Computed ionisation energy, minimum direct gap and electron affinity for a set of films with (0001) faces

We calculated the ionisation energy, minimum direct gap and electron affinity of 9 films with (0001) faces with PBEsol in GPAW 26.7.0. The results are collected in the table below. The crystal structures were relaxed beforehand with a different method, PBE.

```
crystal         crystal structure                              film  ionisation energy (eV)  minimum direct gap (eV)  electron affinity (eV)
SrMgCdP2(0001)                  –           15 Å, Mg at the surface                   3.864                     1.02                    2.85
Ge4H(0001)                      –  13 Å, H-capped, H at the surface                   4.185                     0.15                    4.04
Si(0001)                 P6_3/mmc                   9.5 Å, H-capped                   4.486                     1.41                    3.58
SiSn(0001)                  P-6m2                   7.0 Å, H-capped                   4.540                     0.37                    4.17
GaInO3(0001)                  R-3                             9.5 Å                   6.384                     1.73                    4.70
Si2SeO3(0001)                   –            7 Å, Se at the surface                   6.434                     2.30                    4.14
AlGaO3(0001)                  R-3                             8.9 Å                   6.539                     3.49                    3.06
Al2O3(0001)                  R-3c                             6.6 Å                   6.998                     4.93                    2.07
GeO2(0001)                 P3_221                             9.6 Å                   8.290                     3.53                    4.84
```

Of all crystals in the table, Al2O3(0001) has the largest minimum direct gap and Ge4H(0001) the smallest. The minimum direct gap and the ionisation energy tend to rise together: a larger minimum direct gap usually goes with a higher ionisation energy.

Compare SrMgCdP2(0001) and Ge4H(0001). SrMgCdP2(0001) has the larger minimum direct gap, 1.02 eV against 0.15 eV. Its ionisation energy, however, is lower: 3.864 eV against 4.185 eV. If we take the 5 crystals that contain oxygen, their average minimum direct gap is 3.20 eV. The remaining crystals average 0.74 eV.